## Poisson's ratio and minimum direct gap across crystals that contain tellurium

Below are 9 crystals that contain tellurium with their Poisson's ratio and minimum direct gap, calculated with PBEsol using VASP.

\begin{tabular}{lrrr}
\hline
crystal & structure & Poisson's ratio & minimum direct gap (eV) \\
\hline
MgHgTeSe & R3m & 0.354 & 0.2 \\
GaAgTe2 & I-42d & 0.336 & 0.3 \\
Cd5Te4Se & I-4 & 0.353 & 0.6 \\
TiPbTeO2 & P4mm & 0.334 & 0.7 \\
Zn4TeSe3 & Pmm2 & 0.304 & 0.9 \\
MgCd2Te2S & I-4m2 & 0.363 & 1.1 \\
ZnBeTe2 & Pmc2\_1 & 0.266 & 1.9 \\
RbK3Na4Te4 & P-43m & 0.353 & 2.0 \\
CaTe & zinc blende & 0.447 & 3.1 \\
\hline
\end{tabular}

CaTe has the largest minimum direct gap in the table, at 3.1 eV. MgHgTeSe has the smallest minimum direct gap, at 0.2 eV. Knowing the Poisson's ratio of a crystal in this table says little about its minimum direct gap. Compare MgHgTeSe and RbK3Na4Te4. Their Poisson's ratio is nearly equal, 0.354 and 0.353, while their minimum direct gap clearly differs, 0.2 eV and 2.0 eV.